### Lattice parameter a and density of crystals of space group R3c that contain oxygen

The table lists the lattice parameter a and density of 8 crystals of space group R3c that contain oxygen. All values were calculated with SevenNet-l3i5 in SevenNet 0.13.0.

| crystal | a (Å) | density (g/cm³) |
|---|---|---|
| BiFeO3 | 5.63 | 8.0 |
| HfCdO3 | 5.59 | 8.6 |
| GaBiO3 | 5.58 | 8.7 |
| GdGaO3 | 5.50 | 7.7 |
| LiNbO3 | 5.22 | 4.4 |
| TiVO3 | 5.14 | 4.5 |
| VCrO3 | 5.11 | 4.8 |
| TiIrO3 | 4.91 | 8.9 |

The largest value of the lattice parameter a is 5.63 Å, for BiFeO3. The smallest is 4.91 Å, for TiIrO3. No clear tendency connects the density with the lattice parameter a in these crystals.